The table lists the density and volume per atom of 13 crystals of space group R-3m that contain antimony, calculated with PBEsol in VASP 6.6.1. Unlike the other values, the mean atomic mass was not calculated but taken from the formula.

| crystal | density (g/cm³) | volume per atom (Å³) | mean atomic mass (u) |
|---|---|---|---|
| SbAsH6 | 3.2 | 13.1 | 25 |
| Au3Rh3Sb2 | 13.1 | 18.2 | 143 |
| Al2SbP3 | 4.0 | 18.4 | 45 |
| Ga2SbP3 | 5.2 | 18.7 | 59 |
| PtSb | 12.9 | 20.4 | 158 |
| Tl2SbP3 | 8.1 | 21.2 | 104 |
| SrAg4Sb2 | 8.0 | 22.5 | 109 |
| In3SbAs4 | 7.0 | 22.9 | 96 |
| SbAs | 6.8 | 23.9 | 98 |
| Mg2SbCl | 3.5 | 24.6 | 51 |
| Sb2Se3 | 6.1 | 26.3 | 96 |
| InSb3 | 7.0 | 28.6 | 120 |
| Ge2Sb2Te5 | 6.4 | 29.5 | 114 |

Of the crystals listed, Au3Rh3Sb2 has the highest density, at 13.1 g/cm³, and SbAsH6 the lowest, at 3.2 g/cm³. On the whole, the mean atomic mass is higher where the density is higher, although the tendency is not strict. The tendency does not hold for Tl2SbP3 compared with InSb3. With density values of 8.1 g/cm³ and 7.0 g/cm³, their mean atomic masses are 104 u and 120 u, so the mean atomic mass of Tl2SbP3 is lower. Despite the heavier atoms of InSb3, its density is lower than that of Tl2SbP3. The volume per atom is larger (28.6 Å³ against 21.2 Å³), and since density is mass over volume per atom, this accounts for the difference.